# Mean nearest-neighbour distance and Poisson's ratio of crystals of space group Pm that contain sulfur

We calculated the mean nearest-neighbour distance and Poisson's ratio for 14 crystals of space group Pm that contain sulfur, using MACE-MPA-0 in MACE 0.3.16, and collected the results in the table that follows.

| crystal | mean nearest-neighbour distance (Å) | Poisson's ratio |
|---|---|---|
| Nb3V3S8 | 2.403 | 0.2273 |
| Fe2TeSeS2 | 2.304 | 0.2275 |
| ReMo3Sb2S4 | 2.464 | 0.2377 |
| Lu4S3O3 | 2.293 | 0.2834 |
| Ca4ZrHf3S12 | 2.578 | 0.2893 |
| Ca4Zr3HfS12 | 2.588 | 0.2911 |
| Zr3HfS8 | 2.582 | 0.2972 |
| Ca4Se3SO12 | 1.826 | 0.3103 |
| Mg3Zn4CdS8 | 2.394 | 0.3315 |
| Mg2ZnCdS2O2 | 2.134 | 0.3331 |
| Mg4TeSe2S | 2.570 | 0.3371 |
| Mg2ZnCdS4 | 2.427 | 0.3417 |
| MgZnCd2SO3 | 2.112 | 0.3425 |
| MgHg5Se3S3 | 2.593 | 0.3537 |

MgHg5Se3S3 comes out with the largest mean nearest-neighbour distance in the table, 2.593 Å, while Ca4Se3SO12 has the smallest, 1.826 Å. As far as this table goes, the Poisson's ratio and the mean nearest-neighbour distance have no clear connection. Calculations like these can't show whether every one of these crystals can be made, and some are known only on paper.